Data set: density of states near the Fermi level and formation energy of crystals that contain nitrogen

Included here are 10 crystals that contain nitrogen, each with its density of states near the Fermi level and formation energy. The calculations were carried out in Quantum ESPRESSO 7.5 at the PBE level.

| crystal | structure | DOS within 0.2 eV of the Fermi level (states/eV per atom) | formation energy (eV/atom) |
|---|---|---|---|
| Ti2Mo2CN | Imm2 | 0.84 | -0.635 |
| HfN | WC type | 0.79 | -1.321 |
| Zr2V3C2N3 | I4mm | 0.69 | -0.905 |
| TiTaN2 | P-6m2 | 0.67 | -1.288 |
| CrSbN | P4/nmm | 0.56 | 0.528 |
| ZrHf2CrN4 | Pmm2 | 0.41 | -1.381 |
| Zr3TiN4 | Pm-3m | 0.40 | -1.696 |
| Zr2TiN3 | P-3m1 | 0.36 | -1.716 |
| Ta2Mo2CN3 | P3m1 | 0.31 | -0.631 |
| Sb4N5 | I4/m | 0.27 | 0.895 |

Of the crystals listed, Sb4N5 has the lowest density of states near the Fermi level (0.27 states/eV per atom) and Ti2Mo2CN the highest (0.84 states/eV per atom). No consistent link between formation energy and density of states near the Fermi level is apparent in these data. For Ti2Mo2CN and Ta2Mo2CN3, the formation energy is much the same, -0.635 eV/atom as against -0.631 eV/atom. The density of states near the Fermi level is not: 0.84 states/eV per atom for Ti2Mo2CN and 0.31 states/eV per atom for Ta2Mo2CN3.